# Results for crystals of space group P3m1 that contain sulfur: volume per atom, formation energy and density

All values below come from PET-OMAD-S calculations in UPET 0.3.1 and give the volume per atom, formation energy and density of 20 crystals of space group P3m1 that contain sulfur.

```
crystal      volume per atom (Å³)  formation energy (eV/atom)  density (g/cm³)
TiWSeS                     15.026                      -0.658             9.47
Al2CS                      15.351                      -0.447             2.65
Zn2CdS3                    20.969                      -0.738             4.48
Zn2HgS3                    21.095                      -0.586             5.61
MgZn2SeS2                  21.288                      -0.920             3.88
Zn4TeSe2S                  22.921                      -0.604             5.24
Zn4Te2SeS                  24.327                      -0.523             5.36
Zn2Cd4Se3S3                24.478                      -0.617             5.16
Zn6Te3Se2S                 24.633                      -0.517             5.42
MgCd5SeS5                  24.924                      -0.749             4.58
Mg3TeS2                    25.772                      -1.171             2.84
Cd2Hg2SeS3                 25.859                      -0.401             6.43
MgCd5Se3S3                 26.055                      -0.708             4.88
Mg6Te2SeS3                 26.388                      -1.149             3.02
HgBiS2                     27.311                      -0.023             7.20
Mg2TeS                     27.492                      -1.071             3.14
ZnPbSeS                    27.635                      -0.472             5.76
Hg4Se3S                    27.915                      -0.193             7.97
Pb3TeSeS                   29.070                      -0.474             8.19
Pb4TeSe2S                  35.998                      -0.335             6.61
```

The formation energy ranges from -1.171 eV/atom for Mg3TeS2 to -0.023 eV/atom for HgBiS2. As a rule, where the formation energy is higher, the density is higher too. Exceptions exist, among them Al2CS and TiWSeS. The formation energy of Al2CS is higher (-0.447 eV/atom versus -0.658 eV/atom), while its density is lower (2.65 g/cm³ versus 9.47 g/cm³). Crystals that contain magnesium (6 in the table) average -0.961 eV/atom in formation energy, against -0.471 eV/atom for the others. The calculations say nothing about whether all these crystals can be made, and some of them are known only on paper.